Overview of the shear modulus and longitudinal speed of sound of crystals that contain zirconium

The following table contains calculated shear modulus and longitudinal speed of sound for 10 crystals that contain zirconium. The calculations were done with PET-OMat-S in UPET. The mean atomic mass in the table is not a result of the calculations but follows directly from the chemical formula.

```
crystal                    shear modulus (GPa)  mean atomic mass (u)  longitudinal speed of sound (km/s)
Zr2Ti3N5 (Immm)                         140.18                 39.61                               8.461
Zr2TiNiSi4 (Pm)                          55.26                 50.17                               6.180
BaZrO3 (cubic perovskite)                91.49                 55.31                               6.681
Zr2PN (R-3m)                            103.72                 56.86                               7.128
ZrHfNbN3 (P-3m1)                        122.18                 67.44                               6.596
Zr2Hf4C5N (Cm)                          171.69                 80.87                               6.571
SrZrPI (R3m)                             22.25                 84.18                               3.802
ZrTa3Si4 (Pm)                           101.94                 93.30                               5.746
ZrMo2 (cubic Laves)                      55.43                 94.37                               5.489
ZrTaC (P3m1)                             72.37                 94.73                               5.084
```

In this set, the longitudinal speed of sound is highest for Zr2Ti3N5 and lowest for SrZrPI. There is a general tendency for the mean atomic mass to be lower when the longitudinal speed of sound is higher. For Zr2PN and Zr2TiNiSi4, the trend is reversed: Zr2PN has the higher longitudinal speed of sound of the two (7.128 km/s and 6.180 km/s), but the mean atomic mass of Zr2PN (56.86 u) is higher than that of Zr2TiNiSi4 (50.17 u).